**Calculated volume per atom and shear modulus of crystals of four elements**

The table below lists the volume per atom and shear modulus of 11 crystals of four elements, all calculated with PET-OMAD-S+D3(BJ) in UPET 0.3.1.

| crystal | structure | volume per atom (Å³) | shear modulus (GPa) |
|---|---|---|---|
| In3SbAsP | Imm2 | 28.3 | 21.89 |
| Cd3TeSeS | Pmm2 | 27.8 | 13.98 |
| In6SbAs3P2 | P31m | 27.3 | 24.74 |
| Al3GaTeSe3 | Cm | 24.5 | 20.30 |
| Al3In2As4P | Imm2 | 23.6 | 30.63 |
| Al5In3As4P4 | P1 | 22.7 | 32.82 |
| Mo4Te3Se2S3 | Pm | 19.4 | 38.02 |
| Mo4Te2Se5S | Pm | 19.4 | 43.32 |
| AlB3Sb2As2 | Cmm2 | 17.6 | 60.09 |
| AlGaIn4N6 | Pm | 13.7 | 59.22 |
| MgZnW2O8 | P2 | 10.8 | 62.03 |

The shear modulus ranges from 13.98 GPa for Cd3TeSeS up to 62.03 GPa for MgZnW2O8. Crystals with a higher shear modulus mostly have a smaller volume per atom. Not every pair follows this. Although In3SbAsP has a higher shear modulus than Cd3TeSeS (21.89 GPa against 13.98 GPa), its volume per atom is larger (28.3 Å³ against 27.8 Å³). A mean shear modulus of 27.52 GPa is found for the 4 crystals that contain phosphorus, and one of 42.42 GPa for the rest.